Change in volume per atom and distance to the site's neighbours of 17 point defects in crystals that contain cadmium, from LDA calculations in Quantum ESPRESSO.

\begin{tabular}{lrrrr}
\hline
crystal & crystal structure & defect & change in volume (\%) & mean distance to neighbours (Å) \\
\hline
ZnCd5Te6 & P3m1 & 20\% Sb & -0.61 & 3.0516 \\
Cd5Te4S & R3m & 25\% Sb & -1.28 & 2.7577 \\
ZnCd3S4 & P3m1 & 25\% P, −2.4\% biaxial strain in the (0001) plane & 1.27 & 2.4489 \\
Zn3CdO4 & P3m1 & 8.33\% Al & -0.29 & 1.7989 \\
Cd4Se3S & Cm & 16.7\% As & -0.44 & 2.5508 \\
HgCdTe2 & R3m & 25\% In & 2.10 & 2.8374 \\
Li2ZnCdP2 & R3m & Pd-doped, +2\% biaxial strain in the (0001) plane, cell of 24 atoms & -0.50 & 2.4714 \\
ZnCdSeS & P3m1 & Sb-doped, −1.5\% biaxial strain in the (0001) plane, cell of 36 atoms & 1.14 & 2.6177 \\
BeCdSeS & R3m & N-doped, cell of 28 atoms & -3.42 & 1.5781 \\
Cd6TeSe5 & R3 & Hg-doped, cell of 24 atoms & 0.18 & 2.6691 \\
CdHg2Te3 & C222 & Zn-doped, cell of 24 atoms & -1.84 & 2.6294 \\
Cd8Se7S & Pm & 14.3\% As & -0.42 & 2.5856 \\
Cd2TeSe & P3m1 & Sb-doped, cell of 36 atoms & -0.34 & 2.7002 \\
Cd3HgTe2Se2 & Pmm2 & 25\% As, −1\% biaxial strain in the (001) plane & -2.04 & 2.5581 \\
Zn5CdSe3S3 & P3m1 & 20\% Ga & 3.64 & 2.4029 \\
CdS & wurtzite & 25\% As, −0.8\% biaxial strain in the (0001) plane & 3.45 & 2.6143 \\
Cd2AgAu & Heusler & 25\% Zn & -0.43 & 2.8123 \\
\hline
\end{tabular}

Distance to the site's neighbours ranges from 1.5781 Å for N-doped BeCdSeS to 3.0516 Å for ZnCd5Te6 with 20% Sb. In this table, distance to the site's neighbours does not follow change in volume per atom in any clear way. Crystals that contain tellurium (7 of them) average 2.7434 Å in distance to the site's neighbours, against 2.3881 Å for the others.